Below are 12 films that contain tellurium, each with its work function, net spin moment per atom and surface energy as calculated with PBEsol in VASP.

| crystal | crystal structure | film | work function (eV) | net moment per atom (μB) | surface energy (J/m²) |
|---|---|---|---|---|---|
| MnTe(110) | rock salt | 3.9 Å | 4.36 | 2.4 | 0.485 |
| MnCrTe2(10-10) | P-3m1 | 7.1 Å | 4.50 | 1.8 | 0.601 |
| Mn3FeTe4(10-10) | P-3m1 | 7.1 Å | 4.54 | 1.6 | 0.657 |
| MnFeTe2(10-10) | P-3m1 | 10.6 Å | 4.63 | 1.2 | 0.764 |
| CrFeTeSe(11-20) | P3m1 | 7.7 Å | 4.54 | 1.2 | 0.753 |
| MnNiTe2(11-20) | R-3m | 5.7 Å | 4.26 | 0.9 | 0.656 |
| MnPdTe2(11-20) | P-3m1 | 6.2 Å | 4.70 | 0.8 | 0.617 |
| CrCdTeS(11-20) | P3m1 | 5.7 Å | 4.40 | 0.7 | 0.271 |
| VCuTeO(100) | P4/nmm | 5.4 Å | 3.98 | 0.5 | 0.608 |
| Fe2TeSe(100) | Pmmn | 3.9 Å | 4.49 | 0.5 | 0.344 |
| CrPtTe4(10-10) | P-3m1 | 10.3 Å | 4.93 | 0.4 | 0.781 |
| FeTe2(010) | Pnnm | 9.2 Å | 4.76 | 0.3 | 1.060 |

The work function ranges from 3.98 eV for VCuTeO(100) to 4.93 eV for CrPtTe4(10-10). Ranking the crystals by work function and by surface energy gives broadly similar orders, with a larger work function usually meaning a higher surface energy. The tendency does not hold between MnCrTe2(10-10) and MnNiTe2(11-20): the work function is 4.50 eV for MnCrTe2(10-10) and 4.26 eV for MnNiTe2(11-20), but the surface energy is 0.601 J/m² for MnCrTe2(10-10) and 0.656 J/m² for MnNiTe2(11-20), so MnCrTe2(10-10) has the lower surface energy. Likewise, CrCdTeS(11-20) reaches a larger work function than VCuTeO(100), 4.40 eV compared with 3.98 eV, while its surface energy is lower, with 0.271 J/m² for CrCdTeS(11-20) and 0.608 J/m² for VCuTeO(100).